For 15 point defects in crystals that contain copper, the substitution energy and distance to the site's neighbours below were calculated with SevenNet-0 in SevenNet 0.13.0.

| crystal | crystal structure | defect | substitution energy (eV) | mean distance to neighbours (Å) |
|---|---|---|---|---|
| CaCuF4 | I4/mcm | O-doped, cell of 24 atoms | 2.685 | 1.84 |
| Cu2O | Pn-3m | F-doped, cell of 24 atoms | 0.290 | 1.92 |
| CaCu2O3 | Pmmn | Sb-doped, cell of 48 atoms | −0.888 | 2.07 |
| SrCuO2 | P4/mmm | F-doped, cell of 32 atoms | −1.546 | 2.10 |
| ZnCuO2 | P3m1 | P-doped, cell of 36 atoms | 1.644 | 2.24 |
| AlCuSe2 | I-42d | S-doped, cell of 32 atoms | −0.307 | 2.30 |
| Ti2GaCuO6 | R3 | Hg-doped, cell of 40 atoms | 3.178 | 2.33 |
| Zr3Cu4Si2 | P-62m | As-doped, cell of 27 atoms | −0.331 | 2.50 |
| Cu | fcc | Co-doped, cell of 27 atoms | 0.732 | 2.54 |
| Al2Cu | antifluorite | Sn-doped, cell of 24 atoms | 0.555 | 2.58 |
| AlCu3 | Cu3Au type | Cd-doped, cell of 32 atoms | 0.634 | 2.71 |
| InCuTeS | R3m | Cd-doped, cell of 28 atoms | −0.663 | 2.79 |
| LuInCu2 | Heusler | Ag-doped, cell of 32 atoms | 0.737 | 2.85 |
| Al12CuRu | Amm2 | Zn-doped, cell of 56 atoms | 0.151 | 2.86 |
| ErYCu2 | Heusler | Li-doped, cell of 32 atoms | 0.692 | 3.07 |

The substitution energy gives no clear guide to the distance to the site's neighbours here. The 5 crystals that contain oxygen have a mean distance to the site's neighbours of 2.13 Å, the others one of 2.60 Å. At 3.07 Å, the distance to the site's neighbours of Li-doped ErYCu2 is the largest. At 1.84 Å, that of O-doped CaCuF4 is the smallest. The defects are neutral, and their energies are for atoms exchanged with the pure elements.